## Calculated volumes per atom of crystals that contain nickel

We calculate the volumes per atom of 8 crystals that contain nickel with AM05, using VASP 6.6.1, and collect the results in the table below. Note the difference in origin: the calculations give the other values, while the formula gives the mean atomic mass.

```
crystal,structure,mean atomic mass (u),volume per atom (Å³)
Ni2B,I4/mcm,42.73,8.45
Ni2C,I4/mcm,43.13,8.38
Ni3Si,Cu3Au type,51.04,10.31
CdNi3C,Pm-3m,60.10,11.03
AlNiCuMo,P4mm,61.29,12.53
CoNiSiSn,P4mm,66.11,13.45
CeNi2Ge2,I4/mmm,80.55,15.98
Ni2Ir2SiGe3,Pm,93.48,13.91
```

Of all entries, CeNi2Ge2 shows the largest volume per atom (15.98 Å³) and Ni2C the smallest (8.38 Å³). Sort the table by volume per atom, and the mean atomic mass mostly increases along with it. Ni2B does not fit this tendency: its volume per atom is larger than that of Ni2C (8.45 Å³ against 8.38 Å³), yet its mean atomic mass is lower, 42.73 u against 43.13 u.